With VASP 6.6.1, the formation energy and minimum direct gap were computed at the optB88-vdW level for 9 crystals of two elements, which are collected in the following table.

| crystal | structure | formation energy (eV/atom) | minimum direct gap (eV) |
|---|---|---|---|
| Si3Ge | P2/m | 0.0226 | 0.7 |
| CdS | wurtzite | -0.7415 | 1.0 |
| ZrSe2 | CdI2 type | -1.4033 | 1.0 |
| Te2C | rutile | 1.1180 | 1.4 |
| Se2C | Cmce | 0.6775 | 1.9 |
| Se2C | rutile | 0.7021 | 2.1 |
| GeC5 | P3m1 | 0.7940 | 2.4 |
| SiC5 | P3m1 | 0.3811 | 3.4 |
| CO2 | rutile | -1.4312 | 6.9 |

At the upper end of the range of formation energy lies Te2C with 1.1180 eV/atom. At the lower end lies CO2 with -1.4312 eV/atom. No clear relation between the formation energy and the minimum direct gap is seen in this table. Although the formation energy is almost equal for ZrSe2 and CO2, at -1.4033 eV/atom and -1.4312 eV/atom, the minimum direct gap differs markedly: 1.0 eV for ZrSe2 against 6.9 eV for CO2.